# Results for films that contain silver: mean nearest-neighbour distance and electron affinity

The values of mean nearest-neighbour distance and electron affinity shown here for 9 films that contain silver were obtained from calculations with PBE, run in VASP.

\begin{tabular}{lrrrr}
\hline
crystal & crystal structure & film & mean nearest-neighbour distance (Å) & electron affinity (eV) \\
\hline
AgIO4(110) & I-42m & 7.4 Å & 1.892 & 6.290 \\
NaAg4Br5(100) & C2/m & 17.9 Å & 2.791 & 5.312 \\
AgSnTeSe(11-20) & R3m & 8.4 Å & 2.688 & 4.749 \\
AgSnSe2(11-20) & R-3m & 8.1 Å & 2.633 & 4.671 \\
AlAgSeS(010) & Cc & 12.5 Å & 2.374 & 4.082 \\
Ag2Se(001) & P2\_12\_12\_1 & 3.8 Å & 2.585 & 3.972 \\
AgInTe2(11-20) & R3m & 4.7 Å & 2.742 & 3.904 \\
BaAg2S2(10-11) & P-3m1 & 13.5 Å & 2.649 & 3.863 \\
CuAgBr2(11-20) & P3m1 & 4.2 Å & 2.433 & 3.619 \\
\hline
\end{tabular}

In this table, electron affinity and mean nearest-neighbour distance show no clear relation to each other. Among these crystals, AgIO4(110) has the largest electron affinity, 6.290 eV, and CuAgBr2(11-20) has the smallest, 3.619 eV.